**Table of band gaps for crystals that contain calcium**

What follows are calculated band gaps for 10 crystals that contain calcium. I did the calculations in FLEUR at the PBE level. I should mention that the geometries were relaxed beforehand with PBEsol. The column with the mean atomic mass is taken from the formula, not from the calculations.

| crystal | structure | band gap (eV) | mean atomic mass (u) |
|---|---|---|---|
| CaZrPt4 | F-43m | 0.000 | 152 |
| Ca5Bi3 | P6_3/mcm | 0.000 | 103 |
| CaInAs | P6_3/mmc | 0.000 | 77 |
| BaCaCd2Si2 | Pmm2 | 0.000 | 76 |
| Sr2Ca2GeSn | Pmn2_1 | 0.349 | 74 |
| Ca3In2As4 | Pnnm | 0.250 | 72 |
| CaCuSe2 | P4/mmm | 0.000 | 65 |
| CaHfAl2O6 | R32 | 3.952 | 37 |
| SrCa2F6 | I4/mmm | 7.149 | 31 |
| SrCaH4 | P4/mmm | 0.260 | 22 |

I see a general trend: a higher mean atomic mass usually comes with a smaller band gap. I'd point out Sr2Ca2GeSn and CaCuSe2 as a counterexample. Sr2Ca2GeSn has a mean atomic mass of 74 u and CaCuSe2 one of 65 u, while their band gaps are 0.349 eV and 0.000 eV, so the band gap of Sr2Ca2GeSn is larger.